Set: 10 crystals with the cubic perovskite structure that contain oxygen. Quantities: band gaps. Source: r2SCAN0 calculations in VASP 6.6.1. The crystal structures were relaxed beforehand with PBEsol. The mean atomic mass is not a calculated result. It follows from the formula.

```
crystal  band gap (eV)  mean atomic mass (u)
TiSnO3             3.0                  42.9
BaSnO3             3.6                  60.8
MgSnO3             3.7                  38.2
PbTiO3             3.7                  60.6
BaTiO3             4.2                  46.6
SnPbO3             4.4                  74.8
SrTiO3             4.4                  36.7
CaSnO3             4.8                  41.4
SrZrO3             6.1                  45.4
SrHfO3             6.4                  62.8
```

Top of the range in band gap: SrHfO3, 6.4 eV. Bottom: TiSnO3, 3.0 eV. In this set, the band gap does not follow the mean atomic mass.

Group 1: the 3 crystals that contain strontium, mean band gap 5.6 eV. Group 2: all others, mean band gap 3.9 eV. Only one element is swapped, moving down its group. The band gap goes up step by step: SrTiO3 4.4 eV, SrZrO3 6.1 eV, SrHfO3 6.4 eV.